# Worked example: density of states near the Fermi level and defect formation energy for silver vacancies

This exercise uses calculated data for 9 silver vacancies. The table gives density of states near the Fermi level and defect formation energy, obtained with PBE in SIESTA.

| crystal | crystal structure | defect | DOS within 0.4 eV of the Fermi level (states/eV per atom) | defect formation energy (eV) |
|---|---|---|---|---|
| Zr3Ag4Ge2 | P-62m | Ag vacancy (9-fold site), cell of 26 atoms | 0.49 | -0.131 |
| CuAg5Sn2 | Pmm2 | Ag vacancy (site 2 of 3), cell of 31 atoms | 0.29 | 0.547 |
| AgSn2 | fluorite | Ag vacancy, cell of 23 atoms | 0.51 | 0.088 |
| AgO | P4_2/mmc | Ag vacancy, cell of 31 atoms | 0.49 | 1.231 |
| Sr2AgAuP2 | P-6m2 | Ag vacancy, cell of 23 atoms | 0.13 | 0.499 |
| ZnAg3 | Cmmm | Ag vacancy (next to 10 Ag and 2 Zn), cell of 31 atoms | 0.26 | 0.804 |
| Ti6AgAu | Fm-3m | Ag vacancy, cell of 31 atoms | 1.64 | 2.413 |
| In2Ag | I4/mcm | Ag vacancy, cell of 23 atoms | 0.43 | 0.314 |
| CaAg2P2 | I4/mmm | Ag vacancy, cell of 24 atoms | 0.27 | -0.300 |

Now we compare the density of states near the Fermi level with the defect formation energy. In this table, no clear relation between them can be seen. Look at the column for the density of states near the Fermi level. Its largest entry, 1.64 states/eV per atom, is that of the Ag vacancy in Ti6AgAu. Its smallest entry, 0.13 states/eV per atom, is that of the Ag vacancy in Sr2AgAuP2.

The defects are neutral. Their energies are for atoms exchanged with the pure elements.